In this exercise we examine 16 crystals that contain tin. The table reports their volume per atom, Poisson's ratio, Debye temperature and shear modulus, each calculated with MACE-MPA-0+D3(BJ) as implemented in MACE.

| crystal | volume per atom (Å³) | Poisson's ratio | elastic Debye temperature (K) | shear modulus (GPa) |
|---|---|---|---|---|
| MgSn5O6 (Cm) | 17.9 | 0.350 | 219.52 | 16 |
| Zn2Sn2As3P (C2) | 24.5 | 0.330 | 261.98 | 27 |
| Hf2TiSnO8 (P2) | 13.4 | 0.375 | 370.63 | 46 |
| MgZnSnO4 (Pmc2_1) | 11.8 | 0.288 | 424.50 | 46 |
| SnTeO4 (Cmmm) | 13.6 | 0.352 | 422.84 | 57 |
| Ba2ZrHf3Sn2O12 (Cm) | 14.7 | 0.322 | 384.17 | 60 |
| KScSn2O6 (Amm2) | 13.6 | 0.282 | 493.13 | 64 |
| Sr2SnPbO6 (Fm-3m) | 14.6 | 0.285 | 428.87 | 68 |
| Zr2GeSnO8 (I-42m) | 11.1 | 0.347 | 514.17 | 74 |
| Ba2SrSn3O9 (Cmmm) | 14.1 | 0.247 | 488.59 | 86 |
| SrSnO3 (cubic perovskite) | 13.6 | 0.249 | 524.45 | 89 |
| HfTiSn2O8 (Imm2) | 12.0 | 0.301 | 526.99 | 90 |
| SnSiO4 (I4_1md) | 10.1 | 0.320 | 608.90 | 90 |
| Sr2HfSnO6 (P4/m) | 13.6 | 0.246 | 506.08 | 93 |
| HfTi2SnO8 (Imm2) | 11.5 | 0.303 | 569.14 | 94 |
| Si7SnC8 (P3m1) | 11.0 | 0.227 | 898.08 | 142 |

A higher shear modulus is generally accompanied by a higher Debye temperature in this table. One exception is Ba2ZrHf3Sn2O12. Its shear modulus of 60 GPa exceeds the 46 GPa of MgZnSnO4, while its Debye temperature, at 384.17 K, is lower than that of MgZnSnO4, at 424.50 K.